**Log entry, crystals of three elements: formation energy and maximum atomic spin moment**

This table holds the formation energy and maximum atomic spin moment for 9 crystals of three elements. None of it is measured: the numbers were computed with PBE, using VASP 6.6.1. The mean atomic mass is not a calculated result. It follows directly from the formula.

| crystal | structure | mean atomic mass (u) | formation energy (eV/atom) | max. spin moment of an atom (μB) |
|---|---|---|---|---|
| SrCo4Pb2 | Fmmm | 105.39 | 0.16 | 1.5 |
| Co3Cu2Pt3 | R3m | 111.14 | 0.00 | 2.0 |
| Mn2Ni3Au3 | P-4m2 | 109.61 | −0.07 | 3.9 |
| V3AlCo2 | Fd-3m | 49.61 | −0.13 | 0.3 |
| V9Al4Ga8 | C2/m | 53.53 | −0.17 | 0.0 |
| MnCo2Ge | Heusler | 61.36 | −0.26 | 3.1 |
| MgMnTe2 | P-3m1 | 83.61 | −0.44 | 4.3 |
| Li2VO3 | Cc | 18.80 | −2.30 | 1.0 |
| LiV2O4 | spinel | 24.69 | −2.35 | 1.3 |

The formation energy ranges from −2.35 eV/atom for LiV2O4 up to 0.16 eV/atom for SrCo4Pb2. The mean atomic mass and the formation energy mostly rise together here, with a few crystals out of step. An exception to watch for is MgMnTe2. Its mean atomic mass of 83.61 u is above the 49.61 u of V3AlCo2, and still its formation energy (−0.44 eV/atom) is lower than that of V3AlCo2 (−0.13 eV/atom). Split the table in two: the 4 crystals that contain vanadium average −1.24 eV/atom in formation energy, and the rest average −0.12 eV/atom.